We calculated band gaps for 15 crystals that contain gallium. The method was PBE, and the program was Quantum ESPRESSO. Structure relaxation was done separately, with PBEsol. The mean atomic mass is not a result of the calculations. It follows from the formula. Calculations of this kind do not show whether all of these crystals can be made. Some exist only on paper.

```
crystal      structure  band gap (eV)  mean atomic mass (u)
YAlGaN3           C2/m          1.763                 37.94
Ga2In2SbAs3         Pm          0.000                 89.45
Ga3PO7             R3m          3.493                 32.01
Al2GaIn4P7         R3m          0.913                 57.13
Ga3AlN4            R3m          2.184                 36.52
Y2Sc2GaInN6         C2          1.222                 44.69
Y2GaN3          I4/mmm          0.698                 48.26
Ga2FeO4         spinel          0.000                 37.04
GaIn4Sb3As2         Cm          0.000                104.41
GaAlAs2         Pmc2_1          1.009                 61.64
GaIn2Sb3         I-4m2          0.000                110.77
Y3Al2GaN6         P3m1          1.470                 39.54
AlGa2N3           P3m1          2.354                 34.74
GaBiN2            R-3m          0.000                 76.68
Sc2Al2GaSb5         Cm          0.749                 82.24
```

On the whole, the mean atomic mass drops as the band gap rises. The tendency does not hold for GaAlAs2 and Ga2FeO4. GaAlAs2 has a larger band gap (1.009 eV vs. 0.000 eV). Its mean atomic mass is nonetheless higher (61.64 u vs. 37.04 u). The mean band gap is 0.187 eV among the 4 crystals that contain antimony. It is 1.373 eV among the others.